Listed below are 13 crystals of space group I4mm that contain nickel together with their density and mean nearest-neighbour distance. These values were obtained from calculations with PBE performed in Quantum ESPRESSO 7.5. The mean atomic mass given in the table was not a result of the calculations but followed directly from the chemical formula.

```
crystal        density (g/cm³)  mean atomic mass (u)  mean nearest-neighbour distance (Å)
CoNiMoSi6                5.045                 42.45                                 2.34
Al3NiRu                  5.969                 48.14                                 2.53
CoNiIrSi6                6.346                 53.15                                 2.35
NiRuSi3                  6.393                 48.80                                 2.38
AlNiCu                   6.797                 49.74                                 2.48
Al3NiW                   7.556                 64.70                                 2.60
MnFeNi                   8.451                 56.49                                 2.44
FeCoNi                   8.553                 57.82                                 2.49
NiCu3Ru                  9.605                 70.08                                 2.53
HfGaNi2As                9.820                 88.10                                 2.45
Fe2Co6Ni6PdPt            9.961                 69.93                                 2.51
NiCuRh                   9.977                 75.05                                 2.54
Ti2NiCu3W2              10.583                 89.09                                 2.58
```

The density was highest for Ti2NiCu3W2, at 10.583 g/cm³, and lowest for CoNiMoSi6, at 5.045 g/cm³. Crystals with a higher mean atomic mass generally also had a higher density. An exception to this tendency was CoNiIrSi6: its mean atomic mass was higher than that of NiRuSi3 (53.15 u against 48.80 u), yet its density was lower (6.346 g/cm³ against 6.393 g/cm³). For the rest of the table the mean density was 8.727 g/cm³, whereas for the 3 crystals that contain silicon it was 5.928 g/cm³.